**Band gaps for crystals that contain silicon**

For a first look at crystals that contain silicon, the table shows the band gaps of 9 of them, as calculated with optB88-vdW in CP2K. A different method, PBE, was used earlier to relax the crystal structures. The mean atomic mass in the table is not a result of the calculations. It follows directly from the chemical formula.

| crystal | band gap (eV) | mean atomic mass (u) |
|---|---|---|
| TaSiC2 (P6_3mc) | 0.000 | 58.3 |
| HfSiC2 (P3m1) | 0.757 | 57.6 |
| TiNbSi4 (F222) | 0.000 | 42.2 |
| MgTi11Si8 (P4/m) | 0.000 | 38.8 |
| MoSiC2 (P6_3mc) | 0.000 | 37.0 |
| ZrSiC2 (P3m1) | 0.641 | 35.8 |
| ZnSiN2 (Pna2_1) | 3.332 | 30.4 |
| TiSiC2 (P6_3mc) | 1.231 | 25.0 |
| Si3N4 (P6_3/m) | 4.398 | 20.0 |

The crystals that contain carbon, 5 in all, have a mean band gap of 0.526 eV, while the other crystals have a mean of 1.932 eV. Crystals with a larger band gap mostly have a lower mean atomic mass. The trend is not followed by HfSiC2 and MoSiC2. The band gap of HfSiC2 is larger (0.757 eV, against 0.000 eV for MoSiC2), while the mean atomic mass of HfSiC2, at 57.6 u, is higher than the 37.0 u of MoSiC2.